### Density, formation energy and volume per atom of crystals of space group Imm2 that contain arsenic

The table lists the density, formation energy and volume per atom of 11 crystals of space group Imm2 that contain arsenic, calculated with PET-OMAD-S in UPET. Mean atomic masses follow from the formulas, not from the calculations.

```
crystal       mean atomic mass (u)  density (g/cm³)  formation energy (eV/atom)  volume per atom (Å³)
B3SbAsP                      43.35              5.1                        0.04                14.157
Al2InAsP2                    50.94              3.7                       -0.40                22.785
Al3SbAsP                     51.43              3.6                       -0.33                23.908
Al6GaInAs8                   59.11              4.2                       -0.38                23.499
AlInBAs3                     62.90              5.0                        0.00                21.093
In2B3As5                     63.67              5.7                        0.14                18.422
Nb6AsP5                      65.60              6.9                       -1.04                15.843
Ga3SbAsP                     72.80              5.1                       -0.24                23.567
Ga3In2Sb2As3                 90.71              5.5                       -0.17                27.172
In3SbAsP                     95.35              5.4                       -0.13                29.227
In3SbAs2                    102.68              5.6                       -0.15                30.233
```

In3SbAs2 has the largest volume per atom in the table (30.233 Å³), B3SbAsP the smallest volume per atom (14.157 Å³). As a rule, the volume per atom is larger where the mean atomic mass is higher. Nb6AsP5 is an exception: its mean atomic mass is higher than that of Al3SbAsP (65.60 u against 51.43 u), yet its volume per atom is smaller (15.843 Å³ against 23.908 Å³). The volume per atom shows no steady trend down the group: B3SbAsP 14.157 Å³, Al3SbAsP 23.908 Å³, Ga3SbAsP 23.567 Å³, In3SbAsP 29.227 Å³.